### Computed elastic constant C12 and mean nearest-neighbour distance for crystals that contain bismuth

Here are 11 crystals that contain bismuth. Their elastic constant C12 and mean nearest-neighbour distance were calculated with PBEsol in SIESTA.

```
crystal      structure  C12 (GPa)  mean nearest-neighbour distance (Å)
CsBi            P4/mmm        0.1                                 3.54
BiF3         ReO3 type       10.7                                 2.28
Na3Bi         P6_3/mmc       13.9                                 3.17
CaLiBi    half-Heusler       18.6                                 3.10
Li2MgBi         P4/mmm       18.6                                 3.08
AlInBi2          P-4m2       23.2                                 2.81
LiBiO3             R3c       42.6                                 2.05
Ba2YBiO6         Fm-3m       57.4                                 2.31
PtBi2             Pa-3       66.0                                 2.80
KRu2BiO6        P4/mmm      107.6                                 2.09
GaBiO3        P6_3/mmc      122.6                                 2.03
```

At 122.6 GPa, the elastic constant C12 of GaBiO3 is the highest here. The elastic constant C12 of CsBi, 0.1 GPa, is the lowest. Crystals with a higher elastic constant C12 mostly have a smaller mean nearest-neighbour distance.

AlInBi2 and BiF3 go against this: AlInBi2 has the higher elastic constant C12 (23.2 GPa vs 10.7 GPa), yet its mean nearest-neighbour distance is larger (2.81 Å vs 2.28 Å). Split the table: the 4 crystals that contain oxygen average 82.5 GPa in elastic constant C12, the others 21.6 GPa.